Crystals that contain copper: shear modulus, Debye temperature and maximum zone-centre phonon frequency without LO shift

The numbers in this table are calculated, not measured: shear modulus, Debye temperature and maximum zone-centre phonon frequency without LO shift for 11 crystals that contain copper, from SevenNet-l3i5+D3(BJ) runs in SevenNet.

| crystal | structure | shear modulus (GPa) | elastic Debye temperature (K) | max. phonon at Γ, no LO shift (cm⁻¹) |
|---|---|---|---|---|
| ScAlCu2O4 | C2/m | 53.7 | 497 | 715.5 |
| AlInCu2Te4 | I-4 | 19.1 | 201 | 303.1 |
| AlInCu2O4 | P2/m | 52.8 | 442 | 718.9 |
| ScGaCu2O4 | C2/m | 46.0 | 431 | 684.6 |
| ScAlCu2O4 | P2/m | 54.7 | 502 | 719.2 |
| Cr2CuAgO4 | C2/m | 35.9 | 362 | 617.2 |
| AlInCu2O4 | C2/m | 52.1 | 439 | 717.8 |
| Ga2InCuO4 | P-6m2 | 51.3 | 406 | 704.6 |
| AlCuNCl | P3m1 | 46.8 | 464 | 686.3 |
| CeCuSnH | P-3m1 | 31.8 | 262 | 1077.7 |
| CeCuSiH | P-3m1 | 44.7 | 356 | 1290.1 |

Debye temperature and shear modulus tend to go up together here: where the Debye temperature is higher, the shear modulus is mostly higher as well. Not every pair follows it. For AlCuNCl the Debye temperature is 464 K and for AlInCu2O4 (C2/m) it is 439 K, but the shear modulus of AlCuNCl (46.8 GPa) is lower than that of AlInCu2O4 (C2/m) (52.1 GPa). If we group the 7 crystals that contain oxygen on their own, their Debye temperature averages 440 K. The others average 321 K.